Table of maximum zone-centre phonon frequency without LO shift and mean nearest-neighbour distance for crystals of space group R-3m that contain tellurium

Listed are 15 crystals of space group R-3m that contain tellurium with their maximum zone-centre phonon frequency without LO shift and mean nearest-neighbour distance, each calculated with PET-OMat-S in UPET 0.3.1.

| crystal | max. phonon at Γ, no LO shift (cm⁻¹) | mean nearest-neighbour distance (Å) |
|---|---|---|
| Ga2TeN | 219 | 2.48 |
| Mn2TeS | 233 | 2.60 |
| CdNiTe2 | 181 | 2.76 |
| Sc2TeSe | 238 | 2.78 |
| CuAuTe2 | 126 | 2.79 |
| Sc4Te3 | 218 | 2.92 |
| GeBi2Te2Se2 | 165 | 2.96 |
| Sn5TeSe2S2 | 209 | 3.00 |
| GdLuTe2 | 145 | 3.05 |
| Cd4SnTe5 | 130 | 3.07 |
| Pb2TeS | 153 | 3.09 |
| Sn2TeSe | 117 | 3.10 |
| Pb8Te4SeS3 | 148 | 3.11 |
| SnPbTe2 | 104 | 3.23 |
| InBiTe2 | 100 | 3.23 |

As a tendency, crystals whose maximum zone-centre phonon frequency without LO shift is higher have a smaller mean nearest-neighbour distance. A counterexample is Pb2TeS, whose maximum zone-centre phonon frequency without LO shift of 153 cm⁻¹ is higher than the 126 cm⁻¹ of CuAuTe2, while its mean nearest-neighbour distance, 3.09 Å, is larger than the 2.79 Å found for CuAuTe2.